For 19 crystals of space group R-3m, we calculated the band gap and Debye temperature with PBEsol, using VASP 6.6.1. The results are collected in the table below.

```
crystal,band gap (eV),elastic Debye temperature (K)
Zr2TiB6,0.00,1007.07
Al2CO,0.60,940.49
Nb2MoB6,0.00,834.41
Ti2GaC,0.00,591.48
Ti2Ni3S2,0.00,446.20
SrMgS2,2.41,389.31
GaInCu2O4,0.46,379.86
Ca2PCl,1.33,352.03
Mg2TeSe,0.46,330.31
Sc2GeTe,0.00,327.09
BaSnS2,1.21,256.83
Ca2AuBrO2,2.79,251.52
AuIrS2,0.95,248.84
SrMgTe2,1.62,227.75
SnPb4Se3S2,0.00,223.84
CdSnSe2,0.00,220.41
AlCd,0.00,219.23
KLuTe2,1.14,186.86
NaLaTe2,1.38,181.37
```

For these crystals, knowing the Debye temperature says little about the band gap.